Formation energy, elastic constant C13 and transverse speed of sound of crystals of three elements

Ran 12 crystals of three elements in UPET with PET-OMat-S. The table lists the resulting formation energy, elastic constant C13 and transverse speed of sound.

```
crystal   structure  formation energy (eV/atom)  C13 (GPa)  transverse speed of sound (km/s)
FeNi4S8        R-3m                     -0.2277       32.9                              2.50
Th2BiN2      I4/mmm                     -1.5410       40.0                              1.92
ScInCu     P6_3/mmc                     -0.3347       43.4                              2.41
MnCuSe2        P3m1                     -0.2898       44.5                              1.18
Al2Cu3Ag       P3m1                     -0.0316       72.5                              1.65
LaPt2Si        R-3m                     -1.0277       81.6                              1.67
NiCuRh         P3m1                      0.0704      104.4                              2.89
Al5Co4Ru     P4/mmm                     -0.6066      126.7                              4.02
Ti3NbN4      P4/mmm                     -1.5538      141.8                              4.82
NbCo2Ru      P4/mmm                     -0.1325      160.2                              3.40
VW2N3         P-6m2                     -0.6019      203.6                              3.66
W4MoN5        P-6m2                     -0.2515      258.3                              3.04
```

Largest value of elastic constant C13 is for W4MoN5 (258.3 GPa). Smallest is for FeNi4S8 (32.9 GPa). Crystals with a higher transverse speed of sound mostly have a higher elastic constant C13 too. Not without exceptions. FeNi4S8 is an exception with respect to Al2Cu3Ag. Its transverse speed of sound is higher (2.50 km/s against 1.65 km/s), but its elastic constant C13 is lower (32.9 GPa against 72.5 GPa). Al5Co4Ru also goes against the trend when compared with W4MoN5. Its transverse speed of sound is higher (4.02 km/s vs. 3.04 km/s). Yet its elastic constant C13 is lower (126.7 GPa vs. 258.3 GPa). Mean elastic constant C13 for the 4 crystals that contain nitrogen: 160.9 GPa. For the rest: 83.3 GPa.